## Computed effective hole mass and band gap of crystals that contain lead

I ran WC calculations in GPAW for 9 crystals that contain lead, and the table gives the effective hole mass and band gap that came out of them. All structures come from an earlier relaxation with PBEsol. Unlike the other columns, the mean atomic mass follows from the formula alone.

```
crystal,hole mass (mₑ),mean atomic mass (u),band gap (eV)
CdPbTeSe (P3m1),0.371,132,0.55
ZnPb2Se3 (P3m1),0.528,119,0.55
HfSiGePbO8 (Imm2),1.641,51,0.77
MgPbTeSe (P3m1),0.445,110,0.91
Si2SnPbO8 (Imm2),1.510,43,1.04
VPb2BiO6 (Amm2),0.819,77,1.23
Li4Ti2SiPbO10 (P-4m2),1.622,29,1.85
LaTa3Pb3O12 (R3m),0.852,79,2.91
CaHf2PbO6 (P4/mmm),0.514,70,3.17
```

The effective hole mass ranges from 0.371 mₑ for CdPbTeSe to 1.641 mₑ for HfSiGePbO8. As a tendency, the effective hole mass falls as the mean atomic mass rises in this table. Compare LaTa3Pb3O12 with CaHf2PbO6. Although LaTa3Pb3O12 has the higher mean atomic mass, 79 u against 70 u, its effective hole mass of 0.852 mₑ is larger than that of CaHf2PbO6, 0.514 mₑ.